### Crystals of three elements, band gap and effective hole mass

Calculated band gap and effective hole mass of 8 crystals of three elements are given below. Method: MVS. Program: VASP. Before these calculations, all structures had been relaxed with PBEsol.

| crystal | band gap (eV) | hole mass (mₑ) |
|---|---|---|
| VCu3S4 (P-43m) | 1.20 | 0.75 |
| TaCu3S4 (P-43m) | 2.23 | 0.84 |
| GaBN2 (P3m1) | 3.88 | 0.70 |
| GdLuO3 (P3m1) | 4.67 | 1.00 |
| Sr3PbS4 (Pm-3m) | 1.60 | 0.15 |
| NbCu3S4 (P-43m) | 1.90 | 0.82 |
| SrPb3S4 (Pm-3m) | 0.49 | 0.13 |
| GdLuO3 (P-3m1) | 4.69 | 1.02 |

Band gap and effective hole mass tend to rise together: where band gap is larger, effective hole mass is mostly larger. The tendency does not hold for GaBN2 and NbCu3S4. Although the band gap of GaBN2 (3.88 eV) is larger than that of NbCu3S4 (1.90 eV), its effective hole mass (0.70 mₑ) is smaller than that of NbCu3S4 (0.82 mₑ). Of the crystals listed, 5 contain sulfur. Their mean effective hole mass is 0.54 mₑ, against 0.91 mₑ for the others. With only one element changing down its group, the effective hole mass grows at each step (VCu3S4 0.75 mₑ, NbCu3S4 0.82 mₑ, TaCu3S4 0.84 mₑ).